Formation energy, volume per atom, lattice parameter b and density for crystals of space group P2_1/m that contain palladium

Each row is one of 11 crystals of space group P2_1/m that contain palladium. The columns hold formation energy, volume per atom, lattice parameter b and density. The values come from PBE calculations run in the unnamed plane-wave code.

| crystal | formation energy (eV/atom) | volume per atom (Å³) | b (Å) | density (g/cm³) |
|---|---|---|---|---|
| PdPtSiGe | -0.5574 | 16.0 | 3.61 | 10.43 |
| PdPtSi2 | -0.6155 | 15.2 | 3.58 | 9.75 |
| MnZnPd4 | -0.3434 | 15.0 | 4.15 | 10.10 |
| NiPd2IrGe2 | -0.3682 | 14.9 | 3.77 | 11.28 |
| NiPdSiGe | -0.4325 | 14.5 | 3.45 | 7.63 |
| PdRuSi2 | -0.6012 | 14.3 | 3.12 | 7.68 |
| Ti2NiPdSi2 | -0.8470 | 14.1 | 3.72 | 6.23 |
| NiPdSi2 | -0.5017 | 13.7 | 3.41 | 6.71 |
| CoPdSi2 | -0.5371 | 13.4 | 3.30 | 6.88 |
| Ni3PdSi4 | -0.4924 | 13.0 | 3.40 | 6.32 |
| Co5AgPd | 0.1852 | 12.7 | 2.63 | 9.51 |

Where the volume per atom is larger, the lattice parameter b is usually larger too. PdPtSiGe and MnZnPd4 are one exception to this. The volume per atom of PdPtSiGe is larger (16.0 Å³ against 15.0 Å³). Its lattice parameter b is smaller (3.61 Å against 4.15 Å).